# Crystals of space group Pmc2_1: calculated maximum atomic spin moment and formation energy

The table below collects the maximum atomic spin moment and formation energy of 15 crystals of space group Pmc2_1, all of which were calculated at the PBE level with VASP.

| crystal | max. spin moment of an atom (μB) | formation energy (eV/atom) |
|---|---|---|
| SrMnPt | 3.97 | -0.37 |
| Mn4HgPt | 3.50 | 0.07 |
| Mn2Co2SiGe | 3.09 | -0.31 |
| Mn2FeNiP2 | 2.77 | -0.59 |
| Fe3NiAsP | 2.35 | -0.29 |
| Fe3CuSbP | 2.24 | 0.04 |
| Ga2FeCo | 2.10 | -0.10 |
| Al2FeCo | 1.96 | -0.30 |
| CaCoHg | 1.40 | -0.02 |
| Co2MoGe3 | 0.41 | -0.12 |
| Y6FeNi | 0.20 | -0.12 |
| Ce2InCoAg | 0.14 | -0.29 |
| AlNi4Si3 | 0.00 | -0.50 |
| GaNi4Ge3 | 0.00 | -0.31 |
| TaCoPtAs3 | 0.00 | -0.34 |

The 4 crystals that contain manganese have a mean maximum atomic spin moment of 3.33 μB, compared with 0.98 μB for the remainder. Across the table, the maximum atomic spin moment and the formation energy appear largely unrelated.